We calculated Fermi velocities for 9 crystals with the rock-salt structure. The method was PBE. The program was SIESTA 5.4.2. The results are listed below. The crystal structures were relaxed with PBEsol before these calculations. Mean atomic masses were not calculated by the method. They are taken from the formula.

```
crystal  mean Fermi velocity (×10⁵ m/s)  mean atomic mass (u)
SnAs                              14.80                    97
LuS                                9.89                   104
ZrS                                8.20                    62
AlAs                               7.38                    51
LaSe                               7.00                   109
NiS                                6.87                    45
ScSe                               6.71                    62
NiH                                4.21                    30
NiO                                3.48                    37
```

The Fermi velocity ranges from 3.48 ×10⁵ m/s for NiO to 14.80 ×10⁵ m/s for SnAs. The Fermi velocities mostly follow the mean atomic masses. A crystal with a higher mean atomic mass usually has a higher Fermi velocity. LaSe and SnAs run against this tendency. The mean atomic mass of LaSe is higher, at 109 u against 97 u. Yet its Fermi velocity is lower, at 7.00 ×10⁵ m/s against 14.80 ×10⁵ m/s.